The table lists the density of states near the Fermi level, defect formation energy, outward shift of the neighbours and maximum shift of a host atom of 7 point defects in crystals that contain carbon, calculated with r2SCAN+D3(BJ)-ATM in the unnamed code.

<table>
<tr><th>crystal</th><th>crystal structure</th><th>defect</th><th>DOS within 0.4 eV of the Fermi level (states/eV per atom)</th><th>defect formation energy (eV)</th><th>mean outward shift of neighbours (Å)</th><th>max. shift of a host atom (Å)</th></tr>
<tr><td>Si2GeC</td><td>P3m1</td><td>Ge-on-C antisite (site 2 of 2), cell of 32 atoms</td><td>0.10</td><td>0.190</td><td>0.278</td><td>0.5</td></tr>
<tr><td>TiMoSi2C4</td><td>P3m1</td><td>Si vacancy (site 2 of 2), cell of 31 atoms</td><td>0.24</td><td>4.126</td><td>0.250</td><td>0.3</td></tr>
<tr><td>Ti3Mo3P4C2</td><td>P-3m1</td><td>P-on-C antisite, cell of 48 atoms</td><td>0.41</td><td>-0.669</td><td>0.139</td><td>0.2</td></tr>
<tr><td>Ti3WC4</td><td>R-3m</td><td>C vacancy (next to 3 Ti and 3 W), cell of 31 atoms</td><td>0.25</td><td>0.364</td><td>0.061</td><td>0.1</td></tr>
<tr><td>Ti3VSi2C2</td><td>P3m1</td><td>C vacancy (next to 6 Ti), cell of 31 atoms</td><td>0.52</td><td>3.003</td><td>0.048</td><td>0.0</td></tr>
<tr><td>Zr3CN</td><td>R-3</td><td>C-on-N antisite, cell of 30 atoms</td><td>0.58</td><td>2.119</td><td>0.017</td><td>0.0</td></tr>
<tr><td>TiTaAlC</td><td>P6_3mc</td><td>Ta-on-Ti antisite, cell of 32 atoms</td><td>0.31</td><td>0.472</td><td>0.014</td><td>0.0</td></tr>
</table>

The outward shift of the neighbours is largest for the Ge-on-C antisite in Si2GeC, at 0.278 Å, and smallest for the Ta-on-Ti antisite in TiTaAlC, at 0.014 Å. Crystals with a larger maximum shift of a host atom mostly have a larger outward shift of the neighbours as well. Defect energies are given for neutral defects, with atoms exchanged with the pure elements.